### A look at the densities of states near the Fermi level of crystals of space group P-3m1

For this comparison I took 16 crystals of space group P-3m1 and calculated their densities of states near the Fermi level with PBE, using CP2K. The geometries were relaxed beforehand, using PBEsol. Unlike the other values, the mean atomic mass comes straight from the chemical formula.

| crystal | mean atomic mass (u) | DOS within 0.2 eV of the Fermi level (states/eV per atom) |
|---|---|---|
| LuSc2N3 | 51.2 | 0.031 |
| WMoN2 | 77.0 | 0.431 |
| CuRh | 83.2 | 1.084 |
| Al2Ni | 37.6 | 0.405 |
| HfIn2PbO4 | 84.9 | 0.266 |
| Rh3Si2 | 73.0 | 0.244 |
| Nb2VN3 | 46.5 | 0.603 |
| In3Pd2 | 111.5 | 0.283 |
| TiTaAlC | 67.0 | 0.271 |
| ZnCu2SnO4 | 46.9 | 0.621 |
| FeCo2Si6 | 38.0 | 0.526 |
| PtTeSe | 133.9 | 0.383 |
| Co2NiSi6 | 38.3 | 0.230 |
| Al3NiCu2 | 44.5 | 0.205 |
| RhRu | 102.0 | 0.991 |
| Ti2NbC3 | 37.4 | 0.276 |

- CuRh has the highest density of states near the Fermi level here (1.084 states/eV per atom), while LuSc2N3 sits at the other end with 0.031 states/eV per atom.
- Knowing the mean atomic mass of a crystal in this table does not help much in guessing its density of states near the Fermi level.
- Splitting the table in two, I get a mean density of states near the Fermi level of 0.773 states/eV per atom for the 3 crystals that contain rhodium and of 0.349 states/eV per atom for the rest.